Band gaps across crystals with the wurtzite structure

Let's look at 8 crystals with the wurtzite structure. We use the unnamed code with HISS to calculate their band gaps, and the table sums them up. We take the crystal structures as relaxed beforehand with r2SCAN, and compute everything here on top of them. We work out the mean atomic mass from the formula, so it isn't a result of the calculations.

| crystal | band gap (eV) | mean atomic mass (u) |
|---|---|---|
| ZnS | 4.0 | 48.72 |
| GaP | 2.5 | 50.35 |
| AlSb | 1.9 | 74.37 |
| CdS | 2.7 | 72.23 |
| GaSb | 0.9 | 95.74 |
| CdSe | 1.9 | 95.69 |
| BP | 2.0 | 20.89 |
| AlN | 6.6 | 20.49 |

Of all these crystals, GaSb shows the smallest band gap at 0.9 eV, while AlN reaches 6.6 eV, the largest band gap here. When the mean atomic mass goes up, the band gap mostly goes down.

One exception shows up with CdS and BP: CdS has the higher mean atomic mass (72.23 u against 20.89 u), and still its band gap is larger, 2.7 eV against 2.0 eV. For BP we find a mean atomic mass of 20.89 u and a band gap of 2.0 eV. For AlN the mean atomic mass is about the same, 20.49 u, but the band gap is clearly different, 6.6 eV.